# Crystals that contain gallium: formation energy and net spin moment per atom from calculations

For 10 crystals that contain gallium we calculated the formation energy and net spin moment per atom with PBEsol in Quantum ESPRESSO 7.5, and the table collects the results. The column with the mean atomic mass needs no calculation at all. You can read it off the formula.

| crystal | mean atomic mass (u) | formation energy (eV/atom) | net moment per atom (μB) |
|---|---|---|---|
| VAl6GaO12 (R3) | 23.7 | −2.82 | 0.1 |
| LaGa2FeO6 (I-42m) | 43.0 | −1.99 | 0.5 |
| GaFeO3 (R-3) | 34.7 | −1.57 | 0.0 |
| GaFeBi2O6 (R3) | 64.0 | −1.40 | 0.5 |
| Mn4AlGaB4 (Cmmm) | 36.0 | −0.45 | 0.1 |
| GaFe3O (Pm-3m) | 50.7 | −0.28 | 1.1 |
| Mn4AlGa3 (Pmmm) | 57.0 | −0.17 | 1.2 |
| GaFe2Co3 (P4/mmm) | 59.7 | −0.13 | 1.6 |
| Mn6ZnGaC2 (P4/mmm) | 48.9 | −0.12 | 1.0 |
| Mn3Ga (I4/mmm) | 58.6 | −0.10 | 0.4 |

The net spin moment per atom is largest for GaFe2Co3 (1.6 μB) and smallest for GaFeO3 (0.0 μB). Roughly speaking, the crystals that have the larger net spin moment per atom are also the ones with the higher mean atomic mass, though there are exceptions. Mn4AlGa3 and GaFeBi2O6 go against the trend. Mn4AlGa3 has the larger net spin moment per atom of the two (1.2 μB versus 0.5 μB), but its mean atomic mass of 57.0 u is lower than the 64.0 u we get for GaFeBi2O6. There is a further exception when you compare Mn6ZnGaC2 with Mn3Ga. The net spin moment per atom of Mn6ZnGaC2 is larger (1.0 μB versus 0.4 μB). Its mean atomic mass is nevertheless lower, 48.9 u against 58.6 u for Mn3Ga.